Data set: films with (100) faces and their minimum direct gap, surface energy and electron affinity

The table lists 8 films with (100) faces together with their minimum direct gap, surface energy and electron affinity. All values were calculated with PBEsol in VASP.

```
crystal         crystal structure    film  minimum direct gap (eV)  surface energy (J/m²)  electron affinity (eV)
SrCaO4(100)                  I422  12.1 Å                     2.50                    1.0                    1.37
Mg5Zn2O7(100)                C2/m   9.4 Å                     2.76                    1.4                    2.65
Y2Sc3N5(100)                 C2/m  19.0 Å                     0.35                    2.9                    2.79
CsPbBr3(100)               I4/mcm  12.2 Å                     2.19                    0.1                    3.64
Ga2BSb2As(100)               Imm2   4.0 Å                     0.94                    0.5                    3.97
AlGa4AsP4(100)               Imm2   7.8 Å                     1.56                    0.8                    4.25
YVO4(100)                I4_1/amd   7.1 Å                     3.26                    0.6                    4.27
GeSnO4(100)                  Cmmm   6.5 Å                     1.16                    1.0                    7.02
```

Sorting by the minimum direct gap does not put the surface energy in any clear order. The two quantities appear unrelated here. For YVO4(100) the minimum direct gap is 3.26 eV, the largest value in the table. For Y2Sc3N5(100) it is 0.35 eV, the smallest value.